Heat capacity at 300 K, bulk modulus and Grüneisen parameter across crystals of the CsCl type

This table lists 11 crystals of the CsCl type. For each one it gives the heat capacity at 300 K, bulk modulus and Grüneisen parameter. All values were calculated with PBEsol in Quantum ESPRESSO.

| crystal | isobaric heat capacity at 300 K (J/(K·mol of atoms)) | bulk modulus (GPa) | Grüneisen parameter at 300 K |
|---|---|---|---|
| BaLi | 25 | 11 | 0.649 |
| CdAg | 26 | 102 | 2.836 |
| CsCl | 27 | 19 | 2.284 |
| YHg | 26 | 74 | 1.713 |
| LaIn | 25 | 54 | 1.382 |
| TiOs | 23 | 267 | 1.681 |
| FeSi | 21 | 260 | 2.014 |
| SrLi | 25 | 13 | 0.955 |
| NbW | 24 | 252 | 1.678 |
| NbMo | 24 | 234 | 1.591 |
| InRh | 25 | 176 | 2.369 |

The bulk modulus runs from 11 GPa for BaLi up to 267 GPa for TiOs. Now compare the bulk modulus with the heat capacity at 300 K. A higher bulk modulus mostly comes with a lower heat capacity at 300 K. Here's an exception. The bulk modulus of CdAg, 102 GPa, is higher than the 11 GPa of BaLi. Even so, the heat capacity at 300 K of CdAg is higher: 26 J/(K·mol of atoms), where BaLi has 25 J/(K·mol of atoms).